### Minimum direct gaps for a set of crystals of three elements

The table below lists the minimum direct gaps of 13 crystals of three elements, calculated with HSE06 in the unnamed code. The crystal structures were relaxed beforehand with a different method, PBE. I added the mean atomic mass for comparison. It comes from the formula, not from the calculations.

\begin{tabular}{lrrr}
\hline
crystal & structure & minimum direct gap (eV) & mean atomic mass (u) \\
\hline
YAl2N3 & Immm & 3.08 & 30.82 \\
Cd5Te4Se & R3m & 1.15 & 115.14 \\
La4Ti3O12 & R-3 & 4.53 & 46.91 \\
ScAlO3 & R32 & 6.37 & 23.99 \\
Mg3Cd2O5 & Immm & 3.19 & 37.77 \\
Rb2ZrCl6 & Fm-3m & 4.96 & 52.76 \\
Sc7InN8 & C2/m & 1.51 & 33.85 \\
GeSn3O8 & P2/m & 2.37 & 46.40 \\
GaAlSb2 & R3m & 0.82 & 85.06 \\
MgSnO2 & Imma & 2.94 & 43.75 \\
ScPO4 & I-4 & 6.69 & 23.32 \\
GaCuSe2 & I-42d & 1.15 & 72.80 \\
ZrSnS4 & Imma & 1.09 & 56.36 \\
\hline
\end{tabular}

On the whole, the minimum direct gap tends to be smaller where the mean atomic mass is higher. Compare Rb2ZrCl6 and Sc7InN8: the mean atomic mass is higher for Rb2ZrCl6 (52.76 u, against 33.85 u), but the minimum direct gap is larger (4.96 eV, against 1.51 eV).